# Crystals that contain ruthenium: maximum zone-centre phonon frequency without LO shift and Debye temperature

The table lists the maximum zone-centre phonon frequency without LO shift and Debye temperature of 12 crystals that contain ruthenium, which we calculate with SevenNet-0 in SevenNet 0.13.0. Whether all of these crystals can be made lies beyond what such calculations show, and some are known only on paper.

```
crystal,"max. phonon at Γ, no LO shift (cm⁻¹)",elastic Debye temperature (K)
TiRu2MoSi2 (Pmc2_1),364.76,279.61
TaCo2Ru (P4/mmm),198.13,314.58
Ca2ZrRuO6 (C2/m),721.20,502.64
Ba2TaRuO6 (Fm-3m),730.04,383.26
NbRuO4 (P2_1/c),600.84,477.40
Ti2CoRuSb2 (R3m),183.00,246.90
NiRuGe2 (P2_1),256.85,174.31
Ba2TiRuO6 (Fm-3m),670.39,467.12
PtRuSiGe (Pmn2_1),322.99,240.89
CoRuSiGe (Pmn2_1),340.43,349.72
Ca2LaRuO6 (C2/m),665.29,364.90
HfRu2Si2 (I4/mmm),466.17,171.70
```

Where the Debye temperature is higher, the maximum zone-centre phonon frequency without LO shift is usually higher too. One exception involves TaCo2Ru and HfRu2Si2. The Debye temperature of TaCo2Ru is higher (314.58 K against 171.70 K), but its maximum zone-centre phonon frequency without LO shift is lower (198.13 cm⁻¹ against 466.17 cm⁻¹). Splitting the table, we find a mean Debye temperature of 439.06 K for the 5 crystals that contain oxygen and of 253.96 K for all others. The table places Ca2ZrRuO6 at the top in Debye temperature, with 502.64 K, and HfRu2Si2 at the bottom, with 171.70 K.